## Calculated degree of spin polarisation near the Fermi level, net spin moment per atom and density of states near the Fermi level across crystals that contain strontium

Here we have 12 crystals that contain strontium. Their degree of spin polarisation near the Fermi level, net spin moment per atom and density of states near the Fermi level were computed with r2SCAN, using the unnamed code. The mean atomic mass in the table is not a calculated result: it follows directly from the chemical formula.

| crystal | structure | degree of spin polarisation (%) | net moment per atom (μB) | mean atomic mass (u) | DOS within 0.2 eV of the Fermi level (states/eV per atom) |
|---|---|---|---|---|---|
| SrEuCuO4 | I4mm | 75.83 | 0.87 | 52.4 | 0.9 |
| Sr2MnO3 | Immm | 5.20 | 0.57 | 46.4 | 0.1 |
| Ba2SrRuSe6 | R-3 | 42.91 | 0.37 | 93.7 | 0.7 |
| SrCuO2 | Cmcm | 68.53 | 0.25 | 45.8 | 0.4 |
| SrVNiAs2 | I-4m2 | 37.39 | 0.23 | 69.4 | 0.4 |
| Sr2RuSnO6 | P4/mmm | 91.85 | 0.20 | 49.1 | 0.2 |
| Sr2VO4 | I4/mmm | 96.92 | 0.14 | 41.5 | 0.3 |
| Ba2SrRuO6 | R-3 | 100.00 | 0.20 | 55.9 | 0.5 |
| Sr2MgReO6 | Fm-3m | 99.42 | 0.10 | 48.2 | 0.3 |
| Ba2SrRuS6 | R-3 | 87.49 | 0.40 | 65.6 | 0.6 |
| Sr2LiRuO6 | I4/m | 93.96 | 0.10 | 37.9 | 0.4 |
| SrRuO3 | I4/mcm | 90.85 | 0.40 | 47.3 | 0.2 |

In the series Ba2SrRuO6 0.20 μB, Ba2SrRuS6 0.40 μB, Ba2SrRuSe6 0.37 μB, only one element changes, moving down its group, but the net spin moment per atom does not change in one direction throughout. On the whole, a crystal with a higher degree of spin polarisation near the Fermi level usually has a smaller net spin moment per atom. The tendency does not hold for Ba2SrRuS6 and SrVNiAs2. The degree of spin polarisation near the Fermi level is 87.49 % for Ba2SrRuS6 and 37.39 % for SrVNiAs2, while the net spin moment per atom is 0.40 μB and 0.23 μB respectively, so the net spin moment per atom of Ba2SrRuS6 is larger.